## Computed formation energies of selected crystals that contain tantalum

Below are the formation energies of 10 crystals that contain tantalum. They were calculated, not measured. The method was PBE+D3(BJ), and the program was VASP 6.6.1. Unlike the other columns, the mean atomic mass is fixed by the formula.

| crystal | structure | mean atomic mass (u) | formation energy (eV/atom) |
|---|---|---|---|
| TaBi2SbBr2 | P-6m2 | 146.75 | -0.06 |
| TaSnTe2Se2 | Cm | 118.80 | -0.33 |
| TaNbW2TeSe7 | Cm | 110.16 | -0.62 |
| TaSe2 | P6_3/mmc | 112.96 | -0.80 |
| TaMo3Se2S6 | Imm2 | 68.26 | -0.97 |
| Zr2TaSnSe3S5 | P3m1 | 73.28 | -0.97 |
| TaNbSe2S2 | P-6m2 | 82.65 | -0.98 |
| Ta4WS8 | P-3m1 | 89.55 | -1.01 |
| TaMoS4 | R3m | 67.52 | -1.08 |
| Hf2TaSe2S4 | P-3m1 | 91.57 | -1.35 |

No crystal in the table exceeds the formation energy of TaBi2SbBr2, which is -0.06 eV/atom. None falls below that of Hf2TaSe2S4, which is -1.35 eV/atom. Where the formation energy is higher, the mean atomic mass is mostly higher too. An exception appears with TaMo3Se2S6 and Hf2TaSe2S4. With -0.97 eV/atom, TaMo3Se2S6 has the higher formation energy, while Hf2TaSe2S4 has -1.35 eV/atom. The mean atomic mass of TaMo3Se2S6, 68.26 u, is lower than the 91.57 u of Hf2TaSe2S4. The mean formation energy is -1.06 eV/atom for the 6 crystals that contain sulfur. For the rest it is -0.45 eV/atom.

Not every crystal listed has necessarily been made. Some exist only on paper. Calculations of this kind cannot decide the question.